The following 11 crystals that contain iron are shown with longitudinal speed of sound, bulk modulus and volume per atom. The calculations used PET-OMat-S and were run in UPET. The mean atomic mass was not calculated with the other values. It is taken from the formula.

```
crystal	structure	longitudinal speed of sound (km/s)	bulk modulus (GPa)	mean atomic mass (u)	volume per atom (Å³)
InFe6Pb5	Imm2	3.1	64.1	123.8	19.8
MnGa2Fe	P4/mmm	4.5	98.7	62.6	13.1
FeCoPd	Imm2	4.9	103.5	73.7	12.0
Mn2FeNi	P4/mmm	5.2	80.2	56.1	10.8
La2MnFeO6	Fm-3m	5.3	113.2	48.5	12.1
Fe6Co	C2/m	5.6	142.8	56.3	11.5
Fe3TeO6	R3	5.8	119.2	39.1	11.8
VFeRu2	Heusler	5.9	207.1	77.2	13.4
MnAl4FeMo6	I4mm	6.1	175.5	66.2	14.7
ZnFe3C	Pm-3m	6.1	172.3	49.0	10.6
Li2FeCuO4	I-4m2	7.2	130.9	24.7	8.9
```

Most pairs of crystals follow one pattern. The one with the higher bulk modulus also has the higher longitudinal speed of sound. Not every pair fits. For VFeRu2 the bulk modulus is 207.1 GPa, for Li2FeCuO4 it is 130.9 GPa, so VFeRu2 has the higher bulk modulus. Its longitudinal speed of sound, 5.9 km/s, is still lower than that of Li2FeCuO4, 7.2 km/s. VFeRu2 has the highest bulk modulus in the table, 207.1 GPa. InFe6Pb5 has the lowest bulk modulus, 64.1 GPa.